## Crystals of space group R-3m compared by elastic constant C13, Young's modulus and lattice parameter a

Here 7 crystals of space group R-3m are set side by side by their elastic constant C13, Young's modulus and lattice parameter a. Every value was computed with r2SCAN+D4 using VASP 6.6.1.

```
crystal	C13 (GPa)	Young's modulus (GPa)	a (Å)
In2AsP	62	93.9	3.9197
GaS	9	55.5	3.5871
Bi2Se3	18	49.2	4.1442
Bi2Te3	17	43.2	4.3977
MgCl2	7	32.9	3.6172
K4SeS	14	23.9	5.3191
MgI2	5	23.8	4.1605
```

In most cases, the crystals with the higher elastic constant C13 are also the ones with the higher Young's modulus. The comparison between Bi2Te3 and GaS breaks the pattern. The elastic constant C13 is 17 GPa for Bi2Te3 and 9 GPa for GaS, but the Young's modulus of Bi2Te3, 43.2 GPa, is lower than the 55.5 GPa found for GaS. At one end of the range stands In2AsP, whose Young's modulus of 93.9 GPa is the highest here. At the other end is MgI2, with 23.8 GPa.